### Computed ionisation energy, band gap and mean nearest-neighbour distance in films that contain oxygen

Using GPAW 26.7.0 with PBEsol, I calculated the ionisation energy, band gap and mean nearest-neighbour distance of 10 films that contain oxygen, as listed below.

```
crystal        crystal structure                    film  ionisation energy (eV)  band gap (eV)  mean nearest-neighbour distance (Å)
LuVO4(001)                I4_1/a                   8.2 Å                   7.409          2.529                                 1.81
SnO2(001)                   Pbcn                   7.9 Å                   7.294          0.736                                 2.02
MgGeO3(100)                 Pnma                  10.3 Å                   6.386          2.106                                 1.89
LaBiTeO2(101)                  –  8 Å, La at the surface                   2.410          1.206                                 2.45
Bi2SeO2(101)              I4/mmm                  11.1 Å                   4.632          1.318                                 2.35
In2O3(0001)                 R-3c                   9.7 Å                   6.565          1.447                                 2.08
MgV2O6(110)                 C2/m                   9.8 Å                   7.443          2.474                                 1.72
SiGeO4(010)               P2_1/c                   8.7 Å                   8.479          2.899                                 1.77
AlNO4(100)                  P2_1                   7.8 Å                   7.991          2.241                                 1.41
Cu2O(111)                  Pn-3m                   7.4 Å                   4.910          0.595                                 1.84
```

Crystals with a higher ionisation energy mostly had a larger band gap as well. This did not hold for SnO2(001) compared with MgGeO3(100). With a higher ionisation energy of 7.294 eV against 6.386 eV, SnO2(001) still had a smaller band gap, 0.736 eV against 2.106 eV. I found a further exception in AlNO4(100) compared with LuVO4(001). The ionisation energy of AlNO4(100) was higher (7.991 eV vs. 7.409 eV), but the band gap of AlNO4(100) was smaller (2.241 eV vs. 2.529 eV). LuVO4(001) and SnO2(001) had nearly the same ionisation energy (7.409 eV and 7.294 eV) but clearly different band gap: 2.529 eV against 0.736 eV.